**Calculated minimum optical phonon frequency, volume per atom and density for crystals of four elements**

Below are 15 crystals of four elements with their minimum optical phonon frequency, volume per atom and density. All values were calculated in SevenNet 0.13.0 at the SevenNet-l3i5 level.

| crystal | structure | min. optical phonon at Γ (cm⁻¹) | volume per atom (Å³) | density (g/cm³) |
|---|---|---|---|---|
| GaNiCuPd | F-43m | 145.8 | 13.1 | 9.5 |
| Ba2ZrTiSe6 | Pmm2 | -73.7 | 28.3 | 5.2 |
| AlNiBi2O6 | P4/mmm | -192.8 | 11.0 | 9.1 |
| KNaTa2S6 | P4/mmm | -74.3 | 22.7 | 4.5 |
| Co3PtSi3Ge | R3 | 86.2 | 12.2 | 9.0 |
| Ba2TiSnO6 | Pmm2 | -233.0 | 14.0 | 6.4 |
| Bi2SCl2O | P-4m2 | -88.6 | 22.4 | 6.6 |
| SrHf2PbO6 | I-42m | -78.2 | 14.1 | 8.8 |
| HfTiSn2O6 | Pmm2 | -80.1 | 14.1 | 6.6 |
| Ag2PdGeO4 | I-4m2 | -315.1 | 12.7 | 7.5 |
| ZrHfCd2O6 | P4/mmm | -172.7 | 14.1 | 7.0 |
| Na2LiAsO4 | P-6m2 | 95.4 | 12.1 | 3.3 |
| Sr3ScNbO7 | I4mm | -121.5 | 14.8 | 4.8 |
| Hf2V2Si3Ge | Pm | 91.4 | 15.7 | 8.1 |
| Si2GeSnSe8 | Imm2 | -132.4 | 24.2 | 5.0 |

Between the minimum optical phonon frequency and the volume per atom there is no clear connection in this set. The highest minimum optical phonon frequency in the table is that of GaNiCuPd (145.8 cm⁻¹), the lowest that of Ag2PdGeO4 (-315.1 cm⁻¹). Split by whether they contain oxygen: 9 crystals do, with a mean minimum optical phonon frequency of -131.8 cm⁻¹, and the rest average 7.2 cm⁻¹. Any negative frequency in the table above is an imaginary mode, so the structure is not stable as it stands. Not all of these crystals need be possible to make. The calculations do not settle that, and some exist only on paper.